### Crystals that contain gold compared by minimum optical phonon frequency and volume per atom

For 7 crystals that contain gold, the table gives minimum optical phonon frequency and volume per atom as calculated with PET-MAD-S 1.6 in UPET.

```
crystal     structure  min. optical phonon at Γ (cm⁻¹)  volume per atom (Å³)
AlAuN2            R3m                              108                  12.5
Ti2CuAuSi4      P-4m2                               73                  14.4
AuAsF4           Cmmm                             -279                  16.3
LiAu4            R-3m                               25                  16.9
In2Ag9Au         Cmmm                               43                  18.1
MgAuP          P4/nmm                              -43                  18.1
Li2AuBi         F-43m                               76                  19.1
```

Looking at the minimum optical phonon frequency alone, the range runs from -279 cm⁻¹ for AuAsF4 to 108 cm⁻¹ for AlAuN2. Comparing the volume per atom with the minimum optical phonon frequency row by row gives no clear pattern. Imaginary phonon frequencies are written in the table as negative numbers. If any are present, the structure is not stable in the form shown.